### Crystals of space group Pm that contain selenium: band gaps

Calculation setup: PBEsol+D3(BJ), code GPAW. The table gives band gaps for 6 crystals of space group Pm that contain selenium. Structures were not relaxed at this level but taken from a PBEsol relaxation. Unlike the other columns, mean atomic mass follows from the formula and was not calculated. PBEsol+D3(BJ) tends to give band gaps below the measured values.

<table>
<tr><th>crystal</th><th>band gap (eV)</th><th>mean atomic mass (u)</th></tr>
<tr><td>Zn2Hg4Te3Se3</td><td>0.000</td><td>129</td></tr>
<tr><td>Ga4SeS3</td><td>1.690</td><td>57</td></tr>
<tr><td>Mg2HgTeSeS</td><td>0.565</td><td>81</td></tr>
<tr><td>In4SeS3</td><td>0.656</td><td>79</td></tr>
<tr><td>Al4SeS3</td><td>1.654</td><td>35</td></tr>
<tr><td>MgZn8CdSe10</td><td>1.157</td><td>72</td></tr>
</table>

The band gap of Ga4SeS3 is the largest in the set (1.690 eV), and that of Zn2Hg4Te3Se3 is the smallest (0.000 eV). Sorting by band gap roughly reverses the order by mean atomic mass, with a larger band gap usually meaning a lower mean atomic mass. Ga4SeS3 and Al4SeS3 do not fit the tendency. The band gap of Ga4SeS3 is larger (1.690 eV against 1.654 eV), while its mean atomic mass is higher (57 u against 35 u). For Al4SeS3 1.654 eV, Ga4SeS3 1.690 eV, In4SeS3 0.656 eV, where one element moves down its group, band gap changes direction along the way.